# Results for crystals that contain lutetium: formation energies

The following table contains calculated formation energies for 19 crystals that contain lutetium. The calculations were done with PBEsol in GPAW. The mean atomic mass in the table is not a result of the calculations but follows directly from the chemical formula.

```json
[
  {"crystal": "LuTa3O9", "structure": "Pnma", "formation energy (eV/atom)": -3.04, "mean atomic mass (u)": 66.29},
  {"crystal": "Cs3LuBr3Cl3", "structure": "R3m", "formation energy (eV/atom)": -2.07, "mean atomic mass (u)": 91.98},
  {"crystal": "LaLu2ScS6", "structure": "Pmn2_1", "formation energy (eV/atom)": -2.04, "mean atomic mass (u)": 72.62},
  {"crystal": "Lu3GeN3O2", "structure": "Fmm2", "formation energy (eV/atom)": -1.86, "mean atomic mass (u)": 74.62},
  {"crystal": "LuS", "structure": "NiAs type", "formation energy (eV/atom)": -1.86, "mean atomic mass (u)": 103.52},
  {"crystal": "K2LuAgI6", "structure": "Fm-3m", "formation energy (eV/atom)": -1.29, "mean atomic mass (u)": 112.24},
  {"crystal": "LuY3Pt4Sb4", "structure": "P-43m", "formation energy (eV/atom)": -1.22, "mean atomic mass (u)": 142.42},
  {"crystal": "LuTe", "structure": "NiAs type", "formation energy (eV/atom)": -1.15, "mean atomic mass (u)": 151.28},
  {"crystal": "Lu3PdPt2Bi3", "structure": "Imm2", "formation energy (eV/atom)": -0.95, "mean atomic mass (u)": 183.16},
  {"crystal": "LaLuMgGe2", "structure": "Cmmm", "formation energy (eV/atom)": -0.75, "mean atomic mass (u)": 96.69},
  {"crystal": "Lu2GaPt8Sb", "structure": "R3m", "formation energy (eV/atom)": -0.66, "mean atomic mass (u)": 175.17},
  {"crystal": "LaLuIr6B4", "structure": "P6/mmm", "formation energy (eV/atom)": -0.64, "mean atomic mass (u)": 125.87},
  {"crystal": "LuIn3", "structure": "Cu3Au type", "formation energy (eV/atom)": -0.39, "mean atomic mass (u)": 129.86},
  {"crystal": "LuZnInNi", "structure": "F-43m", "formation energy (eV/atom)": -0.36, "mean atomic mass (u)": 103.47},
  {"crystal": "Lu4CdNi", "structure": "F-43m", "formation energy (eV/atom)": -0.31, "mean atomic mass (u)": 145.16},
  {"crystal": "CeLuB6C6", "structure": "R3m", "formation energy (eV/atom)": -0.04, "mean atomic mass (u)": 32.29},
  {"crystal": "LuMg", "structure": "WC type", "formation energy (eV/atom)": 0.10, "mean atomic mass (u)": 99.64},
  {"crystal": "Li2LuMg", "structure": "Heusler", "formation energy (eV/atom)": 0.13, "mean atomic mass (u)": 53.29},
  {"crystal": "BaLu2Ti", "structure": "P-6m2", "formation energy (eV/atom)": 0.33, "mean atomic mass (u)": 133.78}
]
```

Within this set, the mean atomic mass and the formation energy vary without any evident connection. Separating the 3 crystals that contain magnesium from the rest gives mean formation energies of -0.17 eV/atom and -1.10 eV/atom, respectively. I obtain the highest formation energy for BaLu2Ti, with 0.33 eV/atom, and the lowest for LuTa3O9, with -3.04 eV/atom.